**Formation energy and maximum zone-centre phonon frequency without LO shift for a set of crystals of space group I-42m**

For 17 crystals of space group I-42m, the formation energy and maximum zone-centre phonon frequency without LO shift were calculated with MACE at the MACE-MPA-0 level and are given in the table.

| crystal | formation energy (eV/atom) | max. phonon at Γ, no LO shift (cm⁻¹) |
|---|---|---|
| SrHfAl2O6 | -3.1625 | 744.92 |
| SrMgTi2O6 | -3.0742 | 797.31 |
| BaZr2SnO6 | -2.9282 | 743.91 |
| ScAl2InO6 | -2.7273 | 839.75 |
| HfAl2PbO6 | -2.7122 | 709.98 |
| ScTi2AgO6 | -2.7008 | 785.34 |
| RbScNb2O6 | -2.5680 | 633.66 |
| Na3NbO8 | -1.4783 | 854.19 |
| Zn3CdO4 | -1.4492 | 484.43 |
| Zr3HfS8 | -1.3070 | 334.66 |
| Mg2ScCuS4 | -1.2626 | 328.20 |
| KPb2BiO6 | -1.1422 | 600.87 |
| Mg2AlCuS4 | -1.1089 | 402.18 |
| MgAu2GeS4 | -0.3814 | 298.76 |
| MnCu2PbS4 | -0.3629 | 311.11 |
| MnAg2SnS4 | -0.3502 | 297.71 |
| Au2HgSnSe4 | -0.1508 | 176.66 |

Crystals with a higher formation energy mostly have a lower maximum zone-centre phonon frequency without LO shift. Na3NbO8 has a higher formation energy than BaZr2SnO6 (-1.4783 eV/atom against -2.9282 eV/atom), but its maximum zone-centre phonon frequency without LO shift is higher (854.19 cm⁻¹ against 743.91 cm⁻¹).